# Change in volume per atom and distance to the site's neighbours, point defects in crystals that contain selenium

9 point defects in crystals that contain selenium with their change in volume per atom and distance to the site's neighbours, calculated with LDA in VASP 6.6.1.

```
crystal,crystal structure,defect,change in volume (%),mean distance to neighbours (Å)
PbSe,rock salt,25% I,6.5,3.1548
NiSe,NiAs type,"In-doped, cell of 32 atoms",3.8,2.6488
Pt2Se3S,P3m1,16.7% Sb,1.8,2.5980
Hg3Te2Se,P3m1,"Bi-doped, cell of 24 atoms",1.8,2.7852
Zn5TeSe4,R3m,6.67% Al,1.6,2.4343
Mg3SeS2,C2/m,"Br-doped, +2% biaxial strain in the (11-20) plane, cell of 24 atoms",1.5,2.7929
AlCuSeS,R3m,14.3% Pt,0.6,2.3825
PdSe2,Pa-3,12.5% Cu,-0.7,2.5160
WSeS,P-3m1,12.5% P,-1.6,2.4152
```

Change in volume per atom ranges from -1.6 % for WSeS with 12.5% P to 6.5 % for PbSe with 25% I. Where change in volume per atom is larger, distance to the site's neighbours is mostly larger as well. Against the trend, Pt2Se3S with 16.7% Sb has a larger change in volume per atom than Br-doped Mg3SeS2, 1.8 % against 1.5 %, while its distance to the site's neighbours of 2.5980 Å is smaller than the 2.7929 Å of Br-doped Mg3SeS2.